For 10 films that contain lithium, electron affinity, minimum direct gap and mean nearest-neighbour distance were calculated with r2SCAN+D3(BJ), using the unnamed code. The results are collected below.

| crystal | crystal structure | film | electron affinity (eV) | minimum direct gap (eV) | mean nearest-neighbour distance (Å) |
|---|---|---|---|---|---|
| Li9Bi2Sb(001) | Immm | 7.0 Å | 3.392 | 0.81 | 2.72 |
| Li2SnF6(10-10) | P-31m | 8.7 Å | 2.796 | 6.58 | 1.93 |
| Li5NCl2(11-20) | R-3m | 5.4 Å | 1.220 | 1.93 | 2.09 |
| Li2VO2F(110) | C2/m | 7.9 Å | 2.550 | 0.65 | 1.90 |
| LiTaO3(11-20) | R3c | 5.1 Å | 2.147 | 4.46 | 1.86 |
| LiSbO3(11-20) | R-3 | 10.4 Å | 4.818 | 2.83 | 1.95 |
| LiZnP(110) | half-Heusler | 6.1 Å | 3.351 | 1.62 | 2.41 |
| LiNbO3(10-11) | R-3 | 8.7 Å | 3.525 | 4.16 | 1.88 |
| LiCuS(11-20) | P6_3/mmc | 3.9 Å | 1.504 | 2.69 | 2.19 |
| Li2ClF(110) | P4/mmm | 7.1 Å | 0.695 | 7.08 | 2.12 |

No consistent trend connects the minimum direct gaps to the electron affinities in this set.